### Table of Fermi velocity, density and volume per atom for elemental crystals

Listed here are 13 elemental crystals together with their Fermi velocity, density and volume per atom, each obtained from an AM05 calculation in VASP.

\begin{tabular}{lrrr}
\hline
crystal & mean Fermi velocity (×10⁵ m/s) & density (g/cm³) & volume per atom (Å³) \\
\hline
Pd (I4/mmm) & 4.26 & 12.11 & 14.59 \\
Ga (fcc) & 16.26 & 6.59 & 17.56 \\
As (Pm-3m) & 16.85 & 6.40 & 19.44 \\
Ag (R-3m) & 12.94 & 10.73 & 16.69 \\
Ta (fcc) & 5.75 & 16.56 & 18.14 \\
Si (Pm-3m) & 13.23 & 2.97 & 15.69 \\
Ni (I4/mmm) & 3.05 & 9.34 & 10.44 \\
Au (bcc) & 14.07 & 19.26 & 16.98 \\
Mo (fcc) & 5.64 & 10.28 & 15.49 \\
In (Pm-3m) & 13.69 & 6.95 & 27.44 \\
Hg (P6/mmm) & 11.75 & 13.28 & 25.07 \\
Co (bcc) & 3.00 & 9.31 & 10.52 \\
Co (fcc) & 3.73 & 9.49 & 10.31 \\
\hline
\end{tabular}

The volume per atom is largest for In and smallest for Co (fcc), with values of 27.44 Å³ and 10.31 Å³. The Fermi velocity and the volume per atom tend to rise together: a higher Fermi velocity usually comes with a larger volume per atom. Not every pair follows the pattern. For Au and Hg, the Fermi velocities are 14.07 ×10⁵ m/s and 11.75 ×10⁵ m/s, so Au has the higher Fermi velocity, yet the volumes per atom are 16.98 Å³ and 25.07 Å³, and the volume per atom of Au is the smaller one.